# Results for films with (100) faces that contain molybdenum: work function and density of states near the Fermi level

The table lists the work function and density of states near the Fermi level of 11 films with (100) faces that contain molybdenum, calculated with PBE in SIESTA. All structures had first been relaxed with PBEsol.

| crystal | crystal structure | film | work function (eV) | DOS within 0.2 eV of the Fermi level (states/eV per atom) |
|---|---|---|---|---|
| WMoSi4(100) | C2/m | 15.6 Å | 4.40 | 0.28 |
| MoP2(100) | C2/m | 14.7 Å | 4.54 | 0.33 |
| TaMoSi2Ge2(100) | C2/m | 16.3 Å | 4.09 | 0.47 |
| MoGe2(100) | Pnma | 12.6 Å | 4.60 | 0.48 |
| WMo3N2(100) | Imm2 | 8.4 Å | 3.69 | 0.63 |
| RuMoGe2(100) | P2_1 | 14.7 Å | 4.37 | 0.73 |
| NiPtMo(100) | Imm2 | 5.4 Å | 4.51 | 0.78 |
| FeMoSi2(100) | P2_1 | 9.3 Å | 3.65 | 0.80 |
| TaWMo(100) | I4mm | 4.8 Å | 3.17 | 1.15 |
| NbWMo(100) | Fmm2 | 4.8 Å | 3.45 | 1.41 |
| WMo(100) | Cmmm | 4.7 Å | 3.46 | 1.97 |

- For density of states near the Fermi level, the extremes were WMo(100) at 1.97 states/eV per atom and WMoSi4(100) at 0.28 states/eV per atom.
- Crystals with a higher density of states near the Fermi level mostly had a smaller work function.
- This did not hold for MoGe2(100) and WMoSi4(100). MoGe2(100) had a higher density of states near the Fermi level (0.48 states/eV per atom, against 0.28 states/eV per atom for WMoSi4(100)), and yet its work function was larger: 4.60 eV against 4.40 eV.
- For the crystals that contain tungsten, 5 in all, the mean density of states near the Fermi level came to 1.09 states/eV per atom. The others averaged 0.60 states/eV per atom.